**Computed maximum gap near the Fermi level and distance to the site's neighbours of point defects in crystals that contain phosphorus**

All values in the table below are results of calculations with r2SCAN in VASP. They give the maximum gap near the Fermi level and distance to the site's neighbours of 15 point defects in crystals that contain phosphorus.

| crystal | crystal structure | defect | max. gap near the Fermi level (eV) | mean distance to neighbours (Å) |
|---|---|---|---|---|
| As2PN5 | Cm | 25% Ge | 1.74 | 1.806 |
| AlGa4P5 | Imm2 | 10% C | 1.78 | 2.022 |
| BPO4 | I-4 | Hg-doped, cell of 48 atoms | 4.40 | 2.109 |
| Sr3P4 | Fdd2 | Si-doped, cell of 28 atoms | 0.37 | 2.266 |
| Ga2InBP4 | Pmm2 | 25% Zn | 0.42 | 2.313 |
| Al5Sb2P3 | I-4m2 | 20% Zn | 0.58 | 2.404 |
| RuP2 | Pnnm | 6.25% Ge | 0.33 | 2.435 |
| AlGa2AsP2 | P3m1 | Ge-doped, cell of 24 atoms | 1.07 | 2.439 |
| Al4In4AsP7 | P2 | S-doped, cell of 32 atoms | 1.68 | 2.541 |
| P | – | 12.5% Sb, sheet | 1.90 | 2.542 |
| AlInAsP | Pmm2 | Hg-doped, cell of 32 atoms | 1.40 | 2.591 |
| Al2AsP | Cm | 16.7% Cd | 1.19 | 2.597 |
| Al4SbAsP2 | R3m | Te-doped, cell of 32 atoms | 0.86 | 2.681 |
| CdSiP2 | I-42d | Te-doped, cell of 32 atoms | 1.44 | 2.734 |
| Al2In2AsP3 | Pm | Te-doped, cell of 32 atoms | 1.25 | 2.764 |

The distance to the site's neighbours ranges from 1.806 Å for As2PN5 with 25% Ge to 2.764 Å for Te-doped Al2In2AsP3. Within this table, the maximum gap near the Fermi level and the distance to the site's neighbours show no clear relation.